### Computed maximum atomic spin moment and minimum optical phonon frequency for crystals of space group P6/mmm

Using the unnamed code with PBEsol, I obtained the maximum atomic spin moment and minimum optical phonon frequency of 8 crystals of space group P6/mmm, listed in the table below.

```json
[
  {"crystal": "Mn3CdGe2", "max. spin moment of an atom (μB)": 2.334, "min. optical phonon at Γ (cm⁻¹)": 35},
  {"crystal": "Mn3Ge2Pb", "max. spin moment of an atom (μB)": 2.022, "min. optical phonon at Γ (cm⁻¹)": 77},
  {"crystal": "Mn3Ge2Sn", "max. spin moment of an atom (μB)": 1.993, "min. optical phonon at Γ (cm⁻¹)": 96},
  {"crystal": "Mn3ZnGe2", "max. spin moment of an atom (μB)": 1.541, "min. optical phonon at Γ (cm⁻¹)": 32},
  {"crystal": "ZnCo", "max. spin moment of an atom (μB)": 1.308, "min. optical phonon at Γ (cm⁻¹)": 29},
  {"crystal": "TiGa2", "max. spin moment of an atom (μB)": 0.273, "min. optical phonon at Γ (cm⁻¹)": 68},
  {"crystal": "ThNi5", "max. spin moment of an atom (μB)": 0.258, "min. optical phonon at Γ (cm⁻¹)": 65},
  {"crystal": "GaCo3Ge2", "max. spin moment of an atom (μB)": 0.216, "min. optical phonon at Γ (cm⁻¹)": 126}
]
```

In this table I see no clear relation between the minimum optical phonon frequency and the maximum atomic spin moment. GaCo3Ge2 has the highest minimum optical phonon frequency in the table, at 126 cm⁻¹, while the lowest minimum optical phonon frequency, 29 cm⁻¹, belongs to ZnCo.